# Crystals of three elements: mean nearest-neighbour distances

The table gives calculated values of the mean nearest-neighbour distances for 9 crystals of three elements. The calculations were done in VASP with PBE. The mean atomic mass in the table is not a result of the calculations. It follows directly from the formula of each crystal.

\begin{tabular}{lrr}
\hline
crystal & mean nearest-neighbour distance (Å) & mean atomic mass (u) \\
\hline
CdCoTe2 (P-4m2) & 2.6406 & 106.64 \\
ZrTi3O8 (P3m1) & 1.8277 & 30.23 \\
WMoO6 (C2/m) & 1.9103 & 46.97 \\
CrWO6 (P4mm) & 1.7322 & 41.48 \\
NiRuSi2 (P2\_1) & 2.3865 & 53.98 \\
PdTeSe (C2/m) & 2.6093 & 104.33 \\
ZrCS (C2/m) & 1.9164 & 45.10 \\
GdCo4B4 (P4\_2/nmc) & 2.0067 & 48.47 \\
ZnAg2Au (Pmm2) & 2.8476 & 119.52 \\
\hline
\end{tabular}

- The mean atomic mass and the mean nearest-neighbour distance seem to follow each other: in most cases, a crystal with a higher mean atomic mass also has a larger mean nearest-neighbour distance.
- An exception is WMoO6: its mean atomic mass is higher than that of ZrCS (46.97 u against 45.10 u), yet its mean nearest-neighbour distance is smaller (1.9103 Å against 1.9164 Å).
- The mean nearest-neighbour distance ranges from 1.7322 Å for CrWO6 up to 2.8476 Å for ZnAg2Au.